Table of lattice parameter a and density for crystals of the CsCl type

The table lists the lattice parameter a and density of 6 crystals of the CsCl type, calculated with PBE in VASP. Mean atomic masses in the table follow from the formulas and are not outputs of the calculations. Measured volumes are usually a little smaller than those from PBE, so densities from PBE are slightly too low.

<table>
<tr><th>crystal</th><th>a (Å)</th><th>density (g/cm³)</th><th>mean atomic mass (u)</th></tr>
<tr><td>KCr</td><td>4.222</td><td>1.97</td><td>45.5</td></tr>
<tr><td>LiSc</td><td>3.488</td><td>2.03</td><td>25.9</td></tr>
<tr><td>TaAs</td><td>3.219</td><td>12.74</td><td>127.9</td></tr>
<tr><td>LiRu</td><td>2.899</td><td>7.36</td><td>54.0</td></tr>
<tr><td>TaBr</td><td>3.321</td><td>11.83</td><td>130.4</td></tr>
<tr><td>CdI</td><td>3.972</td><td>6.34</td><td>119.7</td></tr>
</table>

A higher density tends to go with a smaller lattice parameter a, although not in every case. Take TaAs and LiRu. The density of TaAs is higher, 12.74 g/cm³ against 7.36 g/cm³, but its lattice parameter a, 3.219 Å, is larger than that of LiRu, 2.899 Å. KCr shows the largest lattice parameter a in the table (4.222 Å), while LiRu shows the smallest lattice parameter a (2.899 Å).